I ran 10 films with (001) faces that contain tellurium through GPAW at the PBEsol level. The table gives their band gap, electron affinity and surface energy.

\begin{tabular}{lrrrrr}
\hline
crystal & crystal structure & film & band gap (eV) & electron affinity (eV) & surface energy (J/m²) \\
\hline
Pb3Te2Se(001) & Immm & 13.4 Å & 0.29 & 4.30 & 0.36 \\
Te11Se(001) & C2 & 5.9 Å & 0.41 & 4.92 & 0.29 \\
SnTe(001) & rock salt & 6.3 Å & 0.47 & 3.41 & 0.19 \\
LiScTe4(001) & P2\_1/c & 10.4 Å & 0.49 & 4.47 & 0.36 \\
SnTe2(001) & Pa-3 & 7.5 Å & 0.54 & 3.79 & 0.12 \\
PbTe(001) & rock salt & 9.6 Å & 0.74 & 3.80 & 0.27 \\
RbHfAgTe3(001) & P2\_1/m & 10.0 Å & 0.75 & 4.28 & 0.28 \\
RbAuTe(001) & Pmma & 14.4 Å & 0.92 & 2.64 & 0.10 \\
Cs2Te(001) & Pnma & 11.4 Å & 1.73 & 1.29 & 0.17 \\
Zn2Te3O8(001) & C2/c & 5.8 Å & 3.31 & 2.55 & 0.41 \\
\hline
\end{tabular}

Crystals with a larger electron affinity mostly have a smaller band gap. It's a tendency, not a rule. The trend breaks for RbHfAgTe3(001) and SnTe(001). Their electron affinities are 4.28 eV and 3.41 eV, their band gaps 0.75 eV and 0.47 eV. So RbHfAgTe3(001) has the larger electron affinity but a larger band gap.